Listed are 14 lithium interstitials. For each, defect formation energy and maximum shift of a host atom were calculated with PET-OMAD-S, using UPET.

\begin{tabular}{lrrrr}
\hline
crystal & crystal structure & defect & defect formation energy (eV) & max. shift of a host atom (Å) \\
\hline
Sr2TaAlO6 & Fm-3m & Li interstitial, cell of 41 atoms & 1.171 & 0.33 \\
Sc2CO & P-6m2 & Li interstitial, cell of 33 atoms & 0.426 & 0.12 \\
Si5Ge & C2/m & Li interstitial, cell of 25 atoms & 0.137 & 0.10 \\
GaAs & Pa-3 & Li interstitial, cell of 33 atoms & 0.042 & 0.34 \\
SiGe & Imm2 & Li interstitial, +1.2\% biaxial strain in the (110) plane, cell of 33 atoms & -0.051 & 0.09 \\
SiPbC2 & R3m & Li interstitial, −1\% biaxial strain in the (0001) plane, cell of 29 atoms & -0.104 & 0.09 \\
Si14GePb & P-42m & Li interstitial, cell of 33 atoms & -0.109 & 0.09 \\
ZnS & wurtzite & Li interstitial, cell of 37 atoms & -0.120 & 0.13 \\
Si2Ge3Sn & P3m1 & Li interstitial, cell of 25 atoms & -0.187 & 0.07 \\
Li2Si & R-3m & Li interstitial, cell of 25 atoms & -0.411 & 0.13 \\
CuScO2 & R-3m & Li interstitial, cell of 29 atoms & -0.504 & 0.41 \\
MgPbTeSe & R3m & Li interstitial, cell of 29 atoms & -0.549 & 0.20 \\
GeSn & zinc blende & Li interstitial, cell of 33 atoms & -0.622 & 0.04 \\
InP & I-4m2 & Li interstitial, +2\% biaxial strain in the (001) plane, cell of 33 atoms & -0.876 & 0.09 \\
\hline
\end{tabular}

The largest value of maximum shift of a host atom belongs to the Li interstitial in CuScO2 (0.41 Å), the smallest to the Li interstitial in GeSn (0.04 Å). Maximum shift of a host atom and defect formation energy show no clear relation in this table. For the 3 entries that contain oxygen, the mean maximum shift of a host atom is 0.29 Å. It is 0.12 Å for all other entries.